## Crystals of space group C2/m that contain oxygen: volume per atom, Debye temperature, longitudinal speed of sound and bulk modulus

The table below lists volume per atom, Debye temperature, longitudinal speed of sound and bulk modulus for 15 crystals of space group C2/m that contain oxygen, calculated with rigid-ion Morse in LAMMPS 22 Jul 2025.

| crystal | volume per atom (Å³) | elastic Debye temperature (K) | longitudinal speed of sound (km/s) | bulk modulus (GPa) |
|---|---|---|---|---|
| Ba4ZrSnO8 | 16.71 | 371.87 | 5.26 | 105.63 |
| Sr4GeSnO8 | 14.02 | 447.13 | 5.96 | 121.45 |
| Er2Si2O7 | 12.95 | 483.21 | 6.39 | 148.17 |
| MgTiO3 | 11.41 | 488.65 | 7.34 | 138.40 |
| CaZn3O4 | 10.33 | 508.73 | 5.99 | 126.83 |
| Mg2Zn2SiSnO8 | 10.71 | 549.85 | 6.95 | 154.01 |
| Mg4ZrSiO8 | 11.11 | 615.27 | 7.87 | 144.56 |
| Ca2ZrTiO6 | 12.23 | 665.04 | 8.45 | 184.18 |
| Al4SnO8 | 10.21 | 676.79 | 8.26 | 187.23 |
| Sc2Si2O7 | 11.66 | 735.79 | 9.26 | 174.09 |
| Mg5Zn2O7 | 9.39 | 744.85 | 8.24 | 174.00 |
| SiGe2SnO8 | 9.73 | 755.90 | 8.77 | 266.67 |
| Mg4ZnO5 | 9.43 | 768.49 | 8.51 | 172.26 |
| Mg4NiO5 | 9.46 | 782.02 | 8.67 | 173.01 |
| Ti3GeO8 | 10.19 | 831.24 | 9.53 | 239.32 |

In general, the longitudinal speed of sound is higher where the Debye temperature is higher. Compared with Sc2Si2O7, Mg4ZnO5 has a higher Debye temperature, 768.49 K against 735.79 K. Its longitudinal speed of sound, however, is lower: 8.51 km/s against 9.26 km/s. The Debye temperature ranges from 371.87 K for Ba4ZrSnO8 to 831.24 K for Ti3GeO8.